Calculated minimum optical phonon frequency, formation energy and mean nearest-neighbour distance for crystals of four elements

The values of minimum optical phonon frequency, formation energy and mean nearest-neighbour distance below were calculated, not measured. They cover 9 crystals of four elements and were obtained with PET-OMat-S in UPET 0.3.1.

| crystal | min. optical phonon at Γ (cm⁻¹) | formation energy (eV/atom) | mean nearest-neighbour distance (Å) |
|---|---|---|---|
| Ta2CrMoP4 (Pm) | 106 | -0.6372 | 2.451 |
| Ti4AlInC2 (P-6m2) | 75 | -0.7173 | 2.330 |
| Pt2Ir2SiGe3 (Pm) | 59 | -0.4890 | 2.475 |
| ZnBeTeSe (P3m1) | 58 | -0.5606 | 2.359 |
| CoNi3Pt4Si8 (Pm) | 49 | -0.5687 | 2.341 |
| Al2In2BiP3 (Amm2) | 37 | -0.2056 | 2.499 |
| ScGe2SbTe5 (Cm) | -59 | -0.3761 | 2.816 |
| MgHg2Se2S (P3m1) | -72 | -0.4054 | 2.780 |
| Ni4AgSn2Sb (I4/mmm) | -92 | 0.1697 | 2.578 |

- For the formation energy, Ti4AlInC2 marks the low end of the table and Ni4AgSn2Sb the high end.
- Where the formation energy is higher, the minimum optical phonon frequency is usually lower.
- One exception involves Pt2Ir2SiGe3 and CoNi3Pt4Si8. Of the two, Pt2Ir2SiGe3 has the higher formation energy, -0.4890 eV/atom to -0.5687 eV/atom. Its minimum optical phonon frequency, at 59 cm⁻¹, is higher than the 49 cm⁻¹ of CoNi3Pt4Si8.

The table lists imaginary phonon frequencies as negative numbers. Any such value means this form of the structure is not stable.